# Surface energy and mean nearest-neighbour distance of films that contain aluminium

This table holds surface energy and mean nearest-neighbour distance for 18 films that contain aluminium. The calculations used PET-OMat-S+D3(BJ) as implemented in UPET 0.3.1.

| crystal | crystal structure | film | surface energy (J/m²) | mean nearest-neighbour distance (Å) |
|---|---|---|---|---|
| AlN(11-20) | wurtzite | 7.8 Å | 2.732 | 1.84 |
| ScAlN2(10-10) | R-3m | 3.5 Å | 2.589 | 1.95 |
| Al2GaN3(11-20) | P3m1 | 4.7 Å | 2.566 | 1.83 |
| Al2O3(0001) | R-3c | 6.6 Å | 1.958 | 1.79 |
| AlGaO3(11-20) | R3c | 7.4 Å | 1.931 | 1.85 |
| AlBPN(11-20) | P3m1 | 9.5 Å | 1.664 | 1.72 |
| AlGaCu2O4(11-20) | P-3m1 | 4.4 Å | 1.544 | 1.83 |
| AlGa2In3N6(10-10) | P31m | 10.1 Å | 1.504 | 1.96 |
| GaAlP2(100) | P-4m2 | 9.6 Å | 1.101 | 2.34 |
| GaAlAs2(110) | I-42d | 14.0 Å | 0.891 | 2.45 |
| AlAs(11-20) | wurtzite | 12.0 Å | 0.888 | 2.44 |
| Al4As3P(010) | Cm | 4.0 Å | 0.821 | 2.36 |
| AlIn3P4(11-20) | P3m1 | 10.2 Å | 0.773 | 2.46 |
| Al2InSbAs2(010) | Imm2 | 4.2 Å | 0.657 | 2.51 |
| AlIn4Sb3As2(11-20) | R3m | 6.8 Å | 0.610 | 2.68 |
| AlGaPN(11-20) | P3m1 | 3.5 Å | 0.603 | 1.93 |
| AlCuTe2(110) | I-42d | 4.2 Å | 0.503 | 2.56 |
| AlInSe3(10-10) | R32 | 3.9 Å | 0.243 | 2.50 |

The largest mean nearest-neighbour distance is found for AlIn4Sb3As2(11-20) (2.68 Å), the smallest mean nearest-neighbour distance for AlBPN(11-20) (1.72 Å). Crystals with a higher surface energy mostly have a smaller mean nearest-neighbour distance. Compare GaAlAs2(110) and AlGaPN(11-20). GaAlAs2(110) has a higher surface energy (0.891 J/m², against 0.603 J/m² for AlGaPN(11-20)), but a larger mean nearest-neighbour distance (2.45 Å, against 1.93 Å). ScAlN2(10-10) and AlGaCu2O4(11-20) break the trend too. The surface energy is 2.589 J/m² for ScAlN2(10-10) and 1.544 J/m² for AlGaCu2O4(11-20), so it is higher for ScAlN2(10-10). The mean nearest-neighbour distance is 1.95 Å for ScAlN2(10-10) and 1.83 Å for AlGaCu2O4(11-20), so ScAlN2(10-10)'s mean nearest-neighbour distance is larger. AlIn4Sb3As2(11-20) and AlGaPN(11-20) have nearly the same surface energy (0.610 J/m² and 0.603 J/m²). Their mean nearest-neighbour distance differs clearly: 2.68 Å against 1.93 Å.